Calculated ionisation energy, minimum direct gap and electron affinity for films with (10-10) faces

Listed here are 6 films with (10-10) faces together with their ionisation energy, minimum direct gap and electron affinity. The values were computed with PW91 in VASP. The structures used were those relaxed previously with PBE, a separate method.

\begin{tabular}{lrrrrr}
\hline
crystal & crystal structure & film & ionisation energy (eV) & minimum direct gap (eV) & electron affinity (eV) \\
\hline
Pb4SeS3(10-10) & R-3m & 6.2 Å & 4.65 & 0.345 & 4.354 \\
PbS(10-10) & P6\_3mc & 10.7 Å & 5.01 & 0.818 & 4.189 \\
AlN(10-10) & wurtzite & 10.8 Å & 5.70 & 2.678 & 3.102 \\
SiGe3(10-10) & P6\_3mc & 10.4 Å, H-capped & 4.50 & 0.826 & 3.720 \\
GaIn5P6(10-10) & P31m & 18.7 Å & 5.16 & 0.961 & 4.203 \\
SiC(10-10) & P6\_3mc & 10.7 Å, H-capped & 5.05 & 2.595 & 2.456 \\
\hline
\end{tabular}

A larger electron affinity mostly goes together with a smaller minimum direct gap in this table. Against the tendency, AlN(10-10) shows a larger electron affinity than SiC(10-10) (3.102 eV against 2.456 eV) together with a larger minimum direct gap (2.678 eV against 2.595 eV).